**Change in volume per atom and distance to the site's neighbours of point defects in crystals that contain silicon: calculated values**

Below are the change in volume per atom and distance to the site's neighbours of 9 point defects in crystals that contain silicon, all calculated with PET-OMAD-S using UPET.

| crystal | crystal structure | defect | change in volume (%) | mean distance to neighbours (Å) |
|---|---|---|---|---|
| Si2Ge3Sn | P3m1 | In-doped, cell of 24 atoms | 2.16 | 2.58 |
| Si | Ia-3 | 3.12% Bi | 2.48 | 2.70 |
| SiGe3 | Pmn2_1 | B-doped, cell of 32 atoms | -2.83 | 2.11 |
| Ni2RuSi6 | P-3m1 | 25% Fe | -0.64 | 2.31 |
| PtSi | Pnma | 25% Al | 0.61 | 2.61 |
| SrAg2Si2 | I4/mmm | Ge-doped, cell of 25 atoms | 0.64 | 2.39 |
| Mo5Si3 | I4/mcm | Al-doped, cell of 48 atoms | 0.35 | 2.58 |
| TaNbSi4 | P2 | Hf-doped, cell of 36 atoms | 0.74 | 2.72 |
| SiC | R3m | 14.3% N | -0.79 | 1.90 |

The change in volume per atom is largest for Si with 3.12% Bi (2.48 %) and smallest for B-doped SiGe3 (-2.83 %). Where the distance to the site's neighbours is larger, the change in volume per atom is mostly larger too. An exception to this is PtSi with 25% Al. Its distance to the site's neighbours (2.61 Å) is larger than that of In-doped Si2Ge3Sn (2.58 Å), yet its change in volume per atom (0.61 %) is smaller than the 2.16 % of In-doped Si2Ge3Sn.